The table lists density and mean nearest-neighbour distance for 13 crystals of two elements, all calculated with HSE12s in the unnamed code.

| crystal | density (g/cm³) | mean nearest-neighbour distance (Å) |
|---|---|---|
| TaN (NiAs type) | 15.5 | 2.197 |
| Ta2C (P-31m) | 15.1 | 2.172 |
| HgSe (rock salt) | 9.9 | 2.864 |
| Ag5Sn (R32) | 9.7 | 2.958 |
| In2Co (Fddd) | 9.0 | 2.628 |
| NbN (NiAs type) | 8.6 | 2.191 |
| FeNi3 (Cu3Au type) | 8.4 | 2.536 |
| NbCr2 (cubic Laves) | 8.1 | 2.561 |
| FeCo (CsCl type) | 7.9 | 2.507 |
| NbS (NiAs type) | 6.8 | 2.502 |
| TiCu (P4/nmm) | 6.5 | 2.596 |
| MoP2 (Cmc2_1) | 6.1 | 2.251 |
| InS (rock salt) | 5.5 | 2.811 |

Sorting by mean nearest-neighbour distance does not put the density in any recognisable order. Ag5Sn has the largest mean nearest-neighbour distance, at 2.958 Å. Ta2C has the smallest, at 2.172 Å.